**Table of transverse speed of sound and volume per atom for crystals that contain lithium**

I ran PBE calculations in SIESTA 5.4.2 for 13 crystals that contain lithium. The table gives their transverse speed of sound and volume per atom. Mean atomic mass needs no calculation here. The formula alone gives it.

| crystal | mean atomic mass (u) | transverse speed of sound (km/s) | volume per atom (Å³) |
|---|---|---|---|
| Li3AuI4 (I4/mmm) | 91 | 1.5 | 28.4 |
| Li2IBr (P4/mmm) | 55 | 2.0 | 24.2 |
| LiMgSn (half-Heusler) | 50 | 1.9 | 22.7 |
| LiAgO (P4/mmm) | 44 | 2.4 | 12.5 |
| LiBr (rock salt) | 43 | 2.4 | 21.3 |
| Li2MgSb (P4/mmm) | 40 | 3.1 | 19.9 |
| LiNbO3 (R3c) | 30 | 3.0 | 11.0 |
| BaLi5 (P6/mmm) | 29 | 1.8 | 28.2 |
| KLiS (P6_3/mmc) | 26 | 3.3 | 23.4 |
| Li3As (Cu3Au type) | 24 | 2.8 | 15.8 |
| Li6SeC (P-6m2) | 17 | 3.1 | 13.8 |
| NaLiMgC2O6 (R3) | 16 | 3.6 | 10.6 |
| Na3LiH4 (Pm-3m) | 10 | 4.2 | 12.9 |

Na3LiH4 comes out with the highest transverse speed of sound, 4.2 km/s. At the other end is Li3AuI4, with 1.5 km/s. Crystals with a higher mean atomic mass mostly have a lower transverse speed of sound. It is a tendency, not a strict rule. LiAgO is one case that doesn't fit. Its mean atomic mass of 44 u is higher than the 29 u of BaLi5. Its transverse speed of sound of 2.4 km/s is higher than the 1.8 km/s of BaLi5.